### Data set: band gaps of crystals that contain oxygen

We calculate the band gaps of 13 crystals that contain oxygen with MN15-L, running VASP 6.6.1, and collect the results in this table. The crystal structures come from an earlier relaxation with r2SCAN. Unlike the other columns, the mean atomic mass follows from the formula rather than from the calculations.

| crystal | structure | mean atomic mass (u) | band gap (eV) |
|---|---|---|---|
| BaO | rock salt | 76.66 | 2.00 |
| NaNbO3 | R-3 | 32.78 | 4.79 |
| KNbO3 | R-3 | 36.00 | 4.65 |
| BaPb3O4 | I4mm | 102.87 | 2.20 |
| NiO | P4_2/mmc | 37.35 | 0.00 |
| ZrO | P-62m | 53.61 | 0.00 |
| ZrHfO4 | Pc | 55.62 | 4.70 |
| SrCuO2 | P4/mmm | 45.79 | 0.00 |
| Ba2IrO4 | I4/mmm | 75.84 | 0.00 |
| VO2 | P4_2/mnm | 27.65 | 0.00 |
| BaTa2Bi2O9 | I4/mmm | 75.80 | 2.85 |
| GeSnO4 | Pmmm | 42.56 | 2.08 |
| LiNbO3 | R-3 | 29.57 | 4.65 |

The series LiNbO3 4.65 eV, NaNbO3 4.79 eV, KNbO3 4.65 eV replaces one element by the next one down its group, and the band gap changes direction along the way. The band gap varies without any clear dependence on the mean atomic mass.